### Point defects in crystals that contain zinc: distance to the site's neighbours, maximum atomic spin moment, change in volume per atom and maximum gap near the Fermi level

Here are 9 point defects in crystals that contain zinc with their distance to the site's neighbours, maximum atomic spin moment, change in volume per atom and maximum gap near the Fermi level. These values come from r2SCAN calculations run in VASP.

| crystal | crystal structure | defect | mean distance to neighbours (Å) | max. spin moment of an atom (μB) | change in volume (%) | max. gap near the Fermi level (eV) |
|---|---|---|---|---|---|---|
| Mg4Zn3O7 | R3m | 8.33% Ag | 2.2603 | 0.42 | 1.928 | 1.69 |
| ZnSe | wurtzite | Sn-doped, cell of 36 atoms | 2.6210 | 0.53 | 1.575 | 0.30 |
| Zn2CdO3 | Cm | 12.5% Mn | 2.0242 | 4.36 | 0.910 | 0.26 |
| Cs2MgZnF6 | Fm-3m | Li-doped, cell of 40 atoms | 2.2570 | 0.06 | 0.863 | 6.59 |
| MgZnMo2O8 | P2 | Ta-doped, cell of 24 atoms | 1.9207 | 0.13 | 0.841 | 2.76 |
| MgZnO2 | P-6m2 | 12.5% N | 2.0598 | 0.38 | 0.522 | 0.74 |
| ZnS | wurtzite | Ir-doped, cell of 36 atoms | 2.3628 | 1.76 | 0.289 | 1.04 |
| ZnGeO3 | R3c | Cu-doped, cell of 40 atoms | 2.0114 | 0.66 | 0.024 | 1.06 |
| Mg2ZnO3 | P-6m2 | 8.33% Cu | 2.0577 | 0.66 | 0.017 | 1.38 |

On the whole, maximum gap near the Fermi level and maximum atomic spin moment move in opposite directions here. Where the maximum gap near the Fermi level is larger, the maximum atomic spin moment is usually smaller. Compare Mg2ZnO3 with 8.33% Cu with MgZnO2 with 12.5% N. Although Mg2ZnO3 with 8.33% Cu has the larger maximum gap near the Fermi level, 1.38 eV against 0.74 eV, its maximum atomic spin moment of 0.66 μB is larger than that of MgZnO2 with 12.5% N, 0.38 μB. If you take the 5 entries that contain magnesium, their maximum atomic spin moment averages 0.33 μB. For the others the average is 1.83 μB. The maximum atomic spin moment ranges from 0.06 μB for Li-doped Cs2MgZnF6 up to 4.36 μB for Zn2CdO3 with 12.5% Mn.